Crystals that contain boron and their volume per atom, band gap and effective hole mass

Listed here are 16 crystals that contain boron together with their volume per atom, band gap and effective hole mass, each value having been calculated at the HSE06 level in VASP.

```
crystal    structure  volume per atom (Å³)  band gap (eV)  hole mass (mₑ)
Ga2BAs2P        Imm2                  18.5            1.1            0.21
In2BP3          Imm2                  20.1            1.0            0.22
TlCu2BSe4        I-4                  21.2            1.0            0.23
Ga2BP3          Imm2                  17.0            1.5            0.26
B4AsP3         I-42m                  12.0            1.9            0.27
B4SbP3         I-42m                  12.9            1.7            0.27
B8SbAsP6        Amm2                  12.5            1.7            0.28
B2SbAs            Cm                  15.7            1.3            0.28
Al3BP4          Amm2                  18.1            1.7            0.34
BP          wurtzite                  11.5            1.7            0.34
InBN2            R3m                  10.4            2.1            0.44
Na2AlBSe4        I-4                  23.0            3.7            0.50
GaBN2          P-4m2                   8.3            4.4            0.54
GaBN2            R3m                   8.5            4.1            0.56
ScBN2            R3m                  10.0            3.7            0.69
AlAg2BSe4        I-4                  21.9            2.4            0.74
```

A larger effective hole mass is usually accompanied by a larger band gap in this table. Not every crystal fits. AlAg2BSe4 has a larger effective hole mass than GaBN2 (P-4m2) (0.74 mₑ against 0.54 mₑ), but a smaller band gap (2.4 eV against 4.4 eV).

The extremes of the effective hole mass in this set are AlAg2BSe4, at 0.74 mₑ, and Ga2BAs2P, at 0.21 mₑ, the former being the largest and the latter the smallest. Splitting the table into the 4 crystals that contain nitrogen and the remainder gives mean effective hole masses of 0.56 mₑ and 0.33 mₑ, respectively. Not every crystal considered here is necessarily one that can be made, because calculations of this kind do not show this, and some exist only on paper.